Maximum atomic spin moment and gap between filled and empty levels of point defects in crystals that contain zirconium

The data set covers 16 point defects in crystals that contain zirconium. For each of them the table gives the maximum atomic spin moment and gap between filled and empty levels, calculated with PBEsol in VASP.

| crystal | crystal structure | defect | max. spin moment of an atom (μB) | gap between filled and empty levels (eV) |
|---|---|---|---|---|
| ZrHfGe2O8 | I-4 | P-doped, cell of 24 atoms | 0.127 | 0.00 |
| ZrHfGeSnO8 | I-4 | H interstitial, cell of 25 atoms | 0.283 | 0.89 |
| ZrHf2Si3N8 | P1 | N vacancy (site 8 of 8), cell of 27 atoms | 0.172 | 0.02 |
| BaZrP2O8 | P-3m1 | Ge-doped, cell of 36 atoms | 0.413 | 0.00 |
| ZrO2 | I4_1/amd | Y-doped, cell of 30 atoms | 0.085 | 0.00 |
| BaZr2PbO6 | Pmm2 | Bi-doped, cell of 40 atoms | 0.273 | 0.00 |
| Zr2WMoO10 | Cm | 5% N | 0.404 | 0.50 |
| ZrSiC2 | P6_3mc | 25% Sc, +1% biaxial strain in the (0001) plane | 0.306 | 0.00 |
| ZrHfTiGeO8 | I-4 | F interstitial, cell of 25 atoms | 0.207 | 0.10 |
| ZrTiPb2O6 | Amm2 | 8.33% N | 0.446 | 0.00 |
| ZrHf3O8 | Pmm2 | Nb-doped, cell of 24 atoms | 0.731 | 0.00 |
| BaZrB2O6 | R-3 | V-doped, cell of 40 atoms | 0.952 | 0.15 |
| ZrHfTi2O8 | P2 | Ti vacancy (site 2 of 2), cell of 23 atoms | 0.373 | 0.00 |
| ZrTiO4 | Pmc2_1 | P-doped, cell of 24 atoms | 0.309 | 0.54 |
| ZrHfO4 | P2_1/m | 12.5% N | 0.413 | 0.27 |
| Ba4Zr2HfTiO12 | I4mm | 8.33% N | 0.468 | 0.15 |

The maximum atomic spin moment is largest for V-doped BaZrB2O6, at 0.952 μB, and smallest for Y-doped ZrO2, at 0.085 μB. The maximum atomic spin moment and the gap between filled and empty levels do not follow each other in any clear way here. The 3 crystals that contain germanium have a mean maximum atomic spin moment of 0.206 μB, the others one of 0.411 μB. The maximum atomic spin moment hardly differs between ZrSiC2 with 25% Sc and P-doped ZrTiO4, at 0.306 μB and 0.309 μB, yet the gap between filled and empty levels is 0.00 eV for ZrSiC2 with 25% Sc and 0.54 eV for P-doped ZrTiO4.